**Estimated Vickers hardness, minimum optical phonon frequency and bulk modulus of crystals that contain arsenic from calculation**

All values of estimated Vickers hardness, minimum optical phonon frequency and bulk modulus in the table refer to 12 crystals that contain arsenic and were computed with tblite 0.8.0 at the GFN1-xTB level.

```
crystal      structure  estimated Vickers hardness (GPa)  min. optical phonon at Γ (cm⁻¹)  bulk modulus (GPa)
B4AsP3            Amm2                              20.1                           157.40              159.81
B5SbAsP3           R3m                              18.0                            81.32              154.08
Al6SbAsP4         C222                               4.5                            57.01               69.07
Al4As3P          P-43m                               4.6                            66.26               68.43
AlAs          wurtzite                               4.1                            38.40               67.25
In8AsP7             R3                               4.0                            35.31               66.66
Al4Ga2AsP5          Cm                               5.5                            65.65               66.17
Al4GaAs5          Imm2                               4.3                            53.43               64.59
In5AsP4            R3m                               3.4                            26.06               64.52
Al4In3As3P4        R3m                               3.3                            10.81               63.90
In3AsP2         P6_3mc                               3.2                            23.19               62.65
Al3Ga4As7           P1                               4.4                            62.76               60.90
```

In general, a higher bulk modulus goes along with a higher estimated Vickers hardness in this set. For In8AsP7 and Al3Ga4As7 the tendency does not hold. With 66.66 GPa, the bulk modulus of In8AsP7 is higher than the 60.90 GPa of Al3Ga4As7, yet its estimated Vickers hardness, 4.0 GPa, is lower than 4.4 GPa. The 7 crystals that contain aluminium have a mean bulk modulus of 65.76 GPa, while the remaining ones average 101.54 GPa.